### Point defects in crystals that contain aluminium: defect formation energy and maximum shift of a host atom

The table below lists the defect formation energy and maximum shift of a host atom of 11 point defects in crystals that contain aluminium, all calculated with MACE-MPA-0+D3(BJ) in MACE.

| crystal | crystal structure | defect | defect formation energy (eV) | max. shift of a host atom (Å) |
|---|---|---|---|---|
| AlN | wurtzite | N vacancy, cell of 35 atoms | 5.648 | 0.085 |
| Al2GaInP4 | P-42m | Li interstitial, cell of 33 atoms | −0.217 | 0.103 |
| GaAlN2 | Pm | N vacancy (site 3 of 8), cell of 31 atoms | 3.563 | 0.131 |
| Al3GaIn2N6 | Cm | Ga-on-In antisite (site 1 of 2), cell of 36 atoms | −1.367 | 0.160 |
| Al2GaInO6 | R3 | Al vacancy (site 2 of 2), cell of 39 atoms | 12.052 | 0.198 |
| ScAl2GaN4 | Pm | H interstitial, +3% biaxial strain in the (010) plane, cell of 33 atoms | 0.617 | 0.200 |
| Al2TeC | R3m | Al vacancy (4-fold site), cell of 27 atoms | 1.636 | 0.287 |
| AlBN2 | Cm | B vacancy (site 1 of 3), cell of 35 atoms | 4.439 | 0.289 |
| Al2Ga3InN6 | Cm | Al vacancy (site 2 of 2), cell of 35 atoms | 8.662 | 0.295 |
| Al2SbAs | R3m | H interstitial, cell of 29 atoms | 0.696 | 0.426 |
| MgAl2Se2S2 | I4_1md | Mg interstitial, cell of 29 atoms | 0.530 | 1.798 |

The maximum shift of a host atom ranges from 0.085 Å for the N vacancy in AlN up to 1.798 Å for the Mg interstitial in MgAl2Se2S2. Knowing the defect formation energy of a crystal in this table does not tell us much about its maximum shift of a host atom.

We consider neutral defects only, with energies taken relative to the pure elements as the source and sink of atoms.